Crystals that contain tungsten: density of states near the Fermi level and Fermi velocity

For 8 crystals that contain tungsten, the density of states near the Fermi level and Fermi velocity were calculated in Quantum ESPRESSO 7.5 with LDA. The results are tabulated here. All structures had been relaxed with r2SCAN prior to the calculations. The mean atomic mass requires no calculation beyond the formula.

```
crystal,DOS within 0.2 eV of the Fermi level (states/eV per atom),mean Fermi velocity (×10⁵ m/s),mean atomic mass (u)
TiIrRuW (P4mm),0.98,2.803,131.25
WAs (I4_1md),0.65,3.982,129.38
Nb2W (I4/mmm),0.96,5.284,123.22
TiAgRuW (P4mm),0.58,3.314,110.16
TiCuRuW (P4mm),0.49,3.652,99.08
WN (wurtzite),0.70,3.899,98.92
HfWN2 (P-6m2),0.24,2.868,97.59
VWN2 (Imm2),0.51,3.952,65.70
```

Sorting by the density of states near the Fermi level gives no recognizable order in the Fermi velocity. For Nb2W the Fermi velocity is 5.284 ×10⁵ m/s, the highest Fermi velocity listed. For TiIrRuW it is 2.803 ×10⁵ m/s, the lowest Fermi velocity listed. Averaged over the 3 crystals that contain titanium, the Fermi velocity is 3.256 ×10⁵ m/s. Averaged over the others, it is 3.997 ×10⁵ m/s.